### Calculated density, lattice parameter a and minimum direct gap for crystals of space group I-4m2 that contain arsenic

We start from a table of 9 crystals of space group I-4m2 that contain arsenic. The columns give the density, lattice parameter a and minimum direct gap, which were obtained from rSCAN calculations run in GPAW 26.7.0. The mean atomic mass needs no calculation of the electronic structure. The formula is enough to give it.

| crystal | density (g/cm³) | mean atomic mass (u) | a (Å) | minimum direct gap (eV) |
|---|---|---|---|---|
| Al2InSbAs2 | 4.6 | 73.40 | 4.22 | 1.1 |
| AlB2As3 | 4.6 | 45.56 | 3.56 | 0.9 |
| GaIn2As3 | 5.5 | 87.35 | 4.21 | 0.2 |
| Ga3Sb2As | 5.5 | 87.94 | 4.23 | 0.3 |
| AlGa2As2P | 4.4 | 57.87 | 3.97 | 1.8 |
| AlGa2SbAs2 | 4.9 | 73.01 | 4.13 | 0.7 |
| AlIn2As3 | 5.0 | 80.23 | 4.21 | 0.8 |
| AlGa2As3 | 4.7 | 65.20 | 4.02 | 1.4 |
| Ga3AsP2 | 4.5 | 57.67 | 3.92 | 1.7 |

Reading down the lattice parameter a column, Ga3Sb2As has the largest value at 4.23 Å, and AlB2As3 has the smallest at 3.56 Å. Now compare mean atomic mass with lattice parameter a. On the whole, the crystals with a higher mean atomic mass are also the ones whose lattice parameter a is larger. An exception appears with GaIn2As3 and Al2InSbAs2. Although GaIn2As3 has the higher mean atomic mass (87.35 u against 73.40 u), its lattice parameter a of 4.21 Å is smaller than the 4.22 Å of Al2InSbAs2. Splitting the table helps here. The 3 crystals that contain indium average 4.21 Å in lattice parameter a, while the rest average 3.97 Å.